**Crystals that contain scandium: minimum optical phonon frequency, band gap and volume per atom**

For 8 crystals that contain scandium, the minimum optical phonon frequency, band gap and volume per atom given here were computed at the LDA level using CP2K 2026.2.

```
crystal   structure  min. optical phonon at Γ (cm⁻¹)  band gap (eV)  volume per atom (Å³)
ScTiN2       P4/mmm                           291.20           0.00                   9.9
Sc3InN4       Pm-3m                           158.32           0.23                  11.3
Sc2O3          C2/m                           106.89           3.75                  11.5
ScAlAs2        P3m1                            48.38           1.46                  24.7
ScAl3C3    P6_3/mmc                            40.04           0.00                  11.1
ScTlO2         R-3m                            31.40           0.73                  13.9
ScBSb2         P3m1                           -28.17           0.00                  22.0
Sc2GeTe4      I-4m2                           -29.07           0.00                  27.4
```

The volume per atom is largest for Sc2GeTe4 and smallest for ScTiN2, with values of 27.4 Å³ and 9.9 Å³ respectively. In general, the minimum optical phonon frequency falls as the volume per atom rises, though not in every case. A case that does not fit is the comparison of Sc2O3 (volume per atom 11.5 Å³, minimum optical phonon frequency 106.89 cm⁻¹) with ScAl3C3 (volume per atom 11.1 Å³, minimum optical phonon frequency 40.04 cm⁻¹), where the larger volume per atom is accompanied by a higher minimum optical phonon frequency.

Where the table shows a negative phonon frequency, the frequency is in fact imaginary, which signals that the structure is not stable in this form.